We calculated the minimum optical phonon frequency, shear modulus, maximum zone-centre phonon frequency without LO shift and Debye temperature of 10 crystals that contain nickel with PET-OMat-S in UPET. The table gives the values.

```
crystal      structure  min. optical phonon at Γ (cm⁻¹)  shear modulus (GPa)  max. phonon at Γ, no LO shift (cm⁻¹)  elastic Debye temperature (K)
Ni7IrSi8            Cm                             56.5                   70                                430.30                          457.0
Al5Co2NiIr2       P2/m                            106.2                   89                                402.85                          445.2
AlNiCu            P3m1                            109.1                   52                                337.23                          403.6
Ni2HgSe3         P-3m1                             49.9                   17                                280.32                          184.9
Co2NiCu          P-6m2                             87.9                   75                                279.14                          432.2
NiRuGe2           P2_1                            104.1                   62                                278.02                          358.8
ZnNi2Re           Pmmm                             93.5                   73                                253.78                          351.4
MnCoNiPt          Pmmm                            143.4                   97                                243.09                          397.5
CoNiPdPt          P4mm                             92.4                   84                                229.36                          354.2
Ni2PdPt          I-4m2                            140.3                   66                                228.31                          316.8
```

The highest Debye temperature in the table was found for Ni7IrSi8 (457.0 K), the lowest Debye temperature for Ni2HgSe3 (184.9 K). On the whole, the Debye temperature was higher where the maximum zone-centre phonon frequency without LO shift was higher, although the tendency was not strict. Against this tendency, Ni2HgSe3 had a higher maximum zone-centre phonon frequency without LO shift than MnCoNiPt (280.32 cm⁻¹ against 243.09 cm⁻¹) but a Debye temperature that was lower (184.9 K against 397.5 K). For Ni2HgSe3 and Co2NiCu, the maximum zone-centre phonon frequency without LO shift was almost the same (280.32 cm⁻¹ and 279.14 cm⁻¹), while the Debye temperature was clearly different (184.9 K and 432.2 K).